Calculated net spin moment per atom, degree of spin polarisation near the Fermi level and density of states near the Fermi level are given for 9 crystals that contain oxygen. The calculations were done with r2SCAN in the unnamed plane-wave code. For the structures, an earlier relaxation with PBE was used. The mean atomic mass is fixed by the formula. It is not obtained from the calculations.

```
crystal,structure,mean atomic mass (u),net moment per atom (μB),degree of spin polarisation (%),DOS within 0.2 eV of the Fermi level (states/eV per atom)
LaErO3,P3m1,70.8,0.60,100,1.11
VBiO3,R3m,61.6,0.40,100,0.43
Nd2CuO4,I4/mmm,59.4,0.83,93,1.26
Eu3CdO4,Pm-3m,79.0,2.58,92,0.81
Eu3CoO4,Pm-3m,72.4,2.76,83,1.20
TiNbO4,I-4m2,34.1,0.13,79,0.42
Ba2MoPbO6,P4/mmm,67.4,0.10,69,0.27
Ba2VBiO6,P4/mmm,63.1,0.08,64,0.17
MnNiPd2O4,C2/m,48.8,0.62,44,0.28
```

A tendency is seen between density of states near the Fermi level and net spin moment per atom. Where the density of states near the Fermi level is higher, the net spin moment per atom is mostly larger too. VBiO3 is an exception. Its density of states near the Fermi level is higher than that of MnNiPd2O4 (0.43 states/eV per atom against 0.28 states/eV per atom). Yet its net spin moment per atom, 0.40 μB, is smaller than that of MnNiPd2O4, 0.62 μB. The net spin moment per atom ranges from 0.08 μB for Ba2VBiO6 to 2.76 μB for Eu3CoO4.